GPAW 26.7.0 calculations with PBE provided the electron affinity, band gap and surface energy of the 12 films that contain hydrogen in the table.

| crystal | crystal structure | film | electron affinity (eV) | band gap (eV) | surface energy (J/m²) |
|---|---|---|---|---|---|
| CaHCl(11-20) | P6_3/mmc | 3.8 Å | 2.5 | 3.1 | 0.34 |
| RbBH4(001) | F-43m | 17.4 Å | 0.9 | 5.7 | 0.08 |
| CsH(110) | CsCl type | 13.6 Å | 0.8 | 2.1 | 0.15 |
| KBH4(110) | F-43m | 9.5 Å | 1.2 | 5.3 | 0.20 |
| Sr2H3I(11-20) | P-3m1 | 6.4 Å | 1.3 | 2.7 | 0.40 |
| CaMgH4(100) | P2_1/m | 17.3 Å | 3.3 | 2.5 | 0.70 |
| RbH(001) | rock salt | 15.1 Å | 0.5 | 2.9 | 0.15 |
| Cs2HF(11-20) | R-3m | 4.4 Å | 0.7 | 2.4 | 0.15 |
| NaH(110) | rock salt | 8.5 Å | 1.4 | 2.6 | 0.46 |
| Rb2KScH6(110) | Fm-3m | 13.0 Å | 1.9 | 2.7 | 0.26 |
| Na3HF2(100) | C2/m | 10.0 Å | 1.0 | 3.5 | 0.52 |
| Na4H3F(110) | P4/mmm | 7.2 Å | 0.8 | 3.5 | 0.21 |

The highest and lowest values of the surface energy are those of CaMgH4(100) (0.70 J/m²) and RbBH4(001) (0.08 J/m²). Where the surface energy is higher, the electron affinity is mostly larger too. Na3HF2(100) departs from this tendency: its surface energy is higher than that of Rb2KScH6(110) (0.52 J/m² against 0.26 J/m²), yet its electron affinity is smaller (1.0 eV against 1.9 eV). The tendency is also not followed by RbH(001) relative to RbBH4(001): with a higher surface energy (0.15 J/m² as opposed to 0.08 J/m²), RbH(001) has a smaller electron affinity (0.5 eV as opposed to 0.9 eV). Averaged over the 3 crystals that contain rubidium, the surface energy is 0.16 J/m². Over the other crystals it is 0.35 J/m².